For 9 point defects in crystals that contain nitrogen I computed the substitution energy and maximum gap near the Fermi level with PBE in SIESTA. The table gives the results.

| crystal | crystal structure | defect | substitution energy (eV) | max. gap near the Fermi level (eV) |
|---|---|---|---|---|
| LiZnN | half-Heusler | Mg-doped, cell of 48 atoms | 1.203 | 0.383 |
| YScN2 | P3m1 | Cd-doped, cell of 36 atoms | 5.748 | 0.486 |
| Zr3Hf3N4O6 | Cm | Si-doped, cell of 32 atoms | 6.423 | 0.867 |
| V3Sb3N8 | R3 | Ge-doped, cell of 28 atoms | 1.950 | 1.003 |
| ZrSi5N8 | I-4 | V-doped, cell of 28 atoms | 0.609 | 1.036 |
| YAlInN3 | P3m1 | O-doped, cell of 24 atoms | -1.771 | 1.507 |
| AlN | P6_3/mmc | S-doped, cell of 32 atoms | 5.301 | 1.885 |
| Si3N4 | P31c | Ge-doped, cell of 28 atoms | 2.791 | 4.261 |
| LiSi2N3 | Cmc2_1 | In-doped, cell of 36 atoms | 5.732 | 4.369 |

In-doped LiSi2N3 has the largest maximum gap near the Fermi level in the table (4.369 eV), and Mg-doped LiZnN has the smallest maximum gap near the Fermi level (0.383 eV). I find no clear link between the substitution energy and the maximum gap near the Fermi level in this set.

Taking the 3 crystals that contain silicon separately, I get a mean maximum gap near the Fermi level of 3.222 eV. The other crystals average 1.022 eV. With a substitution energy of 5.748 eV for Cd-doped YScN2 and 5.732 eV for In-doped LiSi2N3, the two are close, yet the maximum gap near the Fermi level differs clearly: 0.486 eV against 4.369 eV.

Each defect is neutral, and its energy assumes that atoms are exchanged with the pure elements.